The table lists the gap between filled and empty levels and defect formation energy of 9 point defects in crystals that contain aluminium. All values were calculated with r2SCAN in VASP.

```
crystal      crystal structure                                               defect  gap between filled and empty levels (eV)  defect formation energy (eV)
TaAlO4                    Pbcn  O vacancy (next to 2 Al and 1 Ta), cell of 47 atoms                                      1.16                         7.304
AlGa2In3N6                  Cm           Ga vacancy (site 2 of 2), cell of 35 atoms                                      0.16                         7.164
AlGa3In3Sb7                R3m    In-on-Ga antisite (site 2 of 3), cell of 42 atoms                                      0.00                        -0.077
Al2SiO5                   Pnma    Si-on-Al antisite (6-fold site), cell of 32 atoms                                      0.00                         5.800
AlInBiAs                    Pm    In-on-Al antisite (site 1 of 2), cell of 32 atoms                                      0.00                         0.097
Al3In2P5                   R3m           Al vacancy (site 1 of 3), cell of 29 atoms                                      0.00                         4.408
Al4SbP3                     Cm           Al vacancy (site 4 of 4), cell of 31 atoms                                      0.00                         4.877
AlIn5As6                    Cm           In vacancy (site 2 of 5), cell of 35 atoms                                      0.00                         3.949
AlP                   wurtzite                    Al interstitial, cell of 37 atoms                                      0.00                         3.839
```

In this table, the defect formation energy of the O vacancy in TaAlO4 is the highest, at 7.304 eV. That of the In-on-Ga antisite in AlGa3In3Sb7 is the lowest, at -0.077 eV. In most cases, a larger gap between filled and empty levels comes with a higher defect formation energy. The 5 crystals that contain indium have a mean defect formation energy of 3.108 eV. The others have a mean of 5.455 eV.